**Computed mean nearest-neighbour distance, Poisson's ratio, density and c-axis thermal expansion coefficient at 300 K of crystals that contain aluminium**

The table covers 10 crystals that contain aluminium. Their mean nearest-neighbour distance, Poisson's ratio, density and c-axis thermal expansion coefficient at 300 K were not measured but calculated, using PET-OMAD-S as implemented in UPET. These calculations did not show whether all of these crystals can be made, and some of them exist only on paper.

| crystal | structure | mean nearest-neighbour distance (Å) | Poisson's ratio | density (g/cm³) | c-axis thermal expansion coefficient at 300 K (×10⁻⁶/K) |
|---|---|---|---|---|---|
| CaAlSiH | P3m1 | 2.0887 | 0.22 | 2.39 | 40.3 |
| BaAlSiH | P3m1 | 2.1416 | 0.20 | 3.94 | 24.8 |
| AlCl3 | R-3c | 2.3361 | 0.18 | 2.76 | 13.0 |
| GaAlAs2 | P3m1 | 2.4538 | 0.28 | 4.48 | 0.7 |
| Al2PN | P3m1 | 2.0261 | 0.32 | 2.74 | -5.9 |
| BaAlGeH | P3m1 | 2.1498 | 0.20 | 4.76 | 28.4 |
| YAlN2 | P3m1 | 1.9991 | 0.41 | 4.26 | -4.1 |
| AlIn2N3 | P-3m1 | 2.1999 | 0.25 | 7.43 | 9.1 |
| SrAlSiH | P3m1 | 2.1151 | 0.19 | 3.25 | 34.8 |
| Al5Mo | P6_322 | 2.7359 | 0.20 | 4.22 | 10.2 |

At the two ends of the range of c-axis thermal expansion coefficient at 300 K stood CaAlSiH with 40.3 ×10⁻⁶/K and Al2PN with -5.9 ×10⁻⁶/K. Where the c-axis thermal expansion coefficient at 300 K was larger, the Poisson's ratio was mostly lower. Not every pair followed it. CaAlSiH had a larger c-axis thermal expansion coefficient at 300 K than AlCl3 (40.3 ×10⁻⁶/K against 13.0 ×10⁻⁶/K), but a Poisson's ratio of 0.22, which was higher than the 0.18 of AlCl3. Along CaAlSiH 40.3 ×10⁻⁶/K, SrAlSiH 34.8 ×10⁻⁶/K, BaAlSiH 24.8 ×10⁻⁶/K, one element moved down its group while the others stayed the same, and each step lowered the c-axis thermal expansion coefficient at 300 K. Of the crystals in the table, 4 contain hydrogen. Their mean c-axis thermal expansion coefficient at 300 K was 32.1 ×10⁻⁶/K, against 3.8 ×10⁻⁶/K for the others.